This table collects calculated elastic constant C44, Young's modulus and Debye temperature for 14 crystals that contain antimony. The calculations used MACE-MPA-0 and were carried out in MACE.

| crystal | C44 (GPa) | Young's modulus (GPa) | elastic Debye temperature (K) |
|---|---|---|---|
| SrSbNO2 (I4/mcm) | 92.1 | 210.0 | 509.86 |
| Pt4SbAs7 (R3) | 69.2 | 163.2 | 307.33 |
| Al2Ga2Sb3P (P-4m2) | 39.0 | 73.1 | 277.40 |
| PbBiSbO6 (P312) | 33.4 | 95.8 | 296.60 |
| AlSb (zinc blende) | 32.4 | 64.9 | 263.60 |
| SnSb2O6 (P-31m) | 24.9 | 96.2 | 342.47 |
| AlInSbN (P3m1) | 24.6 | 56.0 | 238.54 |
| LaInRh2Sb (I4mm) | 22.5 | 59.6 | 189.43 |
| Cu3Au3Sn5Sb (P3m1) | 21.1 | 47.9 | 162.47 |
| GaInSbAs (R3m) | 19.1 | 57.8 | 219.54 |
| InB4Sb5 (R3m) | 19.0 | 74.3 | 258.73 |
| In3SbP2 (P3m1) | 17.7 | 54.2 | 219.14 |
| InAlSb2 (R3m) | 17.1 | 52.1 | 210.40 |
| BaSrBi5Sb (P4/mmm) | 14.1 | 34.1 | 125.07 |

SrSbNO2 shows the highest Young's modulus in the table (210.0 GPa). The lowest Young's modulus belongs to BaSrBi5Sb (34.1 GPa). Crystals with a higher Young's modulus tend to have a higher Debye temperature as well, though not without exception. The tendency does not hold for LaInRh2Sb and AlInSbN. Although LaInRh2Sb has a higher Young's modulus (59.6 GPa against 56.0 GPa), its Debye temperature is lower (189.43 K against 238.54 K). Crystals that contain oxygen, 3 in total, average 134.0 GPa in Young's modulus, compared with 67.0 GPa for the remaining ones.